Using UPET 0.3.1 with PET-OMat-S, we calculated the bulk modulus, longitudinal speed of sound and Debye temperature of 11 crystals of space group Pmc2_1. The table summarizes the values.

| crystal | bulk modulus (GPa) | longitudinal speed of sound (km/s) | elastic Debye temperature (K) |
|---|---|---|---|
| Al2PN | 120 | 8.7 | 650 |
| VCo2WSi2 | 232 | 6.6 | 529 |
| ZrTaSi2 | 167 | 6.0 | 453 |
| Al4FeOs | 147 | 5.9 | 447 |
| Al2CoCu | 131 | 5.9 | 419 |
| VCo4Ge | 193 | 5.8 | 440 |
| TiIrSi2 | 173 | 5.3 | 344 |
| NiPdSiGe | 138 | 5.3 | 365 |
| TaPt2Si3 | 171 | 4.9 | 346 |
| PdPtGe2 | 132 | 4.2 | 268 |
| HfWO5 | 46 | 3.8 | 285 |

In most cases, a higher Debye temperature goes together with a higher longitudinal speed of sound. One exception: VCo4Ge has a higher Debye temperature than Al2CoCu (440 K against 419 K), while the longitudinal speed of sound of VCo4Ge is lower (5.8 km/s against 5.9 km/s). The Debye temperature ranges from 268 K for PdPtGe2 to 650 K for Al2PN.